Computed minimum direct gaps in crystals of space group P-3m1 that contain sulfur

For 14 crystals of space group P-3m1 that contain sulfur, the minimum direct gaps were calculated with r2SCAN+rVV10, using VASP 6.6.1. The values are collected below. These values rest on structures relaxed earlier with PBE+D3(BJ). The mean atomic mass is read off the formula, so it does not depend on the calculations.

| crystal | mean atomic mass (u) | minimum direct gap (eV) |
|---|---|---|
| Hf3SnS8 | 76 | 1.968 |
| Sc2SeS2 | 47 | 1.774 |
| ZrHf2S6 | 71 | 1.733 |
| Mo2SeS3 | 61 | 1.692 |
| W2Se3S | 106 | 1.654 |
| WTeS | 114 | 1.654 |
| Hf5Se2S8 | 87 | 1.591 |
| Hf5Se8S2 | 106 | 1.524 |
| Sn2SeS3 | 69 | 1.521 |
| Sn5Se2S8 | 67 | 1.493 |
| GaInSeS | 74 | 1.024 |
| ZrSeS | 67 | 0.940 |
| TiSn3S8 | 55 | 0.777 |
| TiPb2S6 | 73 | 0.519 |

The minimum direct gap ranges from 0.519 eV for TiPb2S6 up to 1.968 eV for Hf3SnS8. In this table the minimum direct gap and the mean atomic mass show no clear relation. Hf5Se8S2 and Sn2SeS3 have nearly the same minimum direct gap, 1.524 eV and 1.521 eV, yet their mean atomic masses clearly differ: 106 u and 69 u. Split by whether they contain hafnium, the crystals give mean minimum direct gaps of 1.704 eV (the 4 that do) and 1.305 eV (the rest).